## Electron affinity, minimum direct gap and ionisation energy across films that contain silicon

Using VASP 6.6.1 with r2SCAN, we obtained the electron affinity, minimum direct gap and ionisation energy of 9 films that contain silicon, listed in the table below. Before these calculations, all structures were relaxed with a different method, PBE.

```
crystal          crystal structure              film  electron affinity (eV)  minimum direct gap (eV)  ionisation energy (eV)
SiC(10-10)                wurtzite   8.0 Å, H-capped                   1.782                     3.60                     5.2
MgSiN2(11-20)                 P3m1             9.3 Å                   2.787                     2.10                     4.9
HfSiO4(110)               I4_1/amd            11.7 Å                   3.209                     5.05                     8.3
SiGe(11-20)               wurtzite  11.9 Å, H-capped                   3.242                     1.74                     4.7
Si2Ge3Sn(11-20)               P3m1   8.2 Å, H-capped                   3.344                     1.43                     4.7
Si2Ge(001)                    C2/c  16.2 Å, H-capped                   3.726                     0.98                     4.6
Zr2SiSnO8(100)               I-4m2            10.2 Å                   4.118                     3.19                     7.2
CdSiAs2(110)                 I-42d             4.2 Å                   4.372                     1.25                     5.6
SiO2(0001)                  P3_221             9.2 Å                   4.678                     4.13                     8.8
```

Crystals with a larger minimum direct gap mostly have a higher ionisation energy as well. Compare MgSiN2(11-20) and CdSiAs2(110): the minimum direct gap is 2.10 eV for MgSiN2(11-20) and 1.25 eV for CdSiAs2(110), while the ionisation energy is 4.9 eV and 5.6 eV. Against the tendency, the ionisation energy of MgSiN2(11-20) is lower. Among the 3 crystals that contain oxygen, the minimum direct gap averages 4.12 eV. Outside this group the average is 1.85 eV.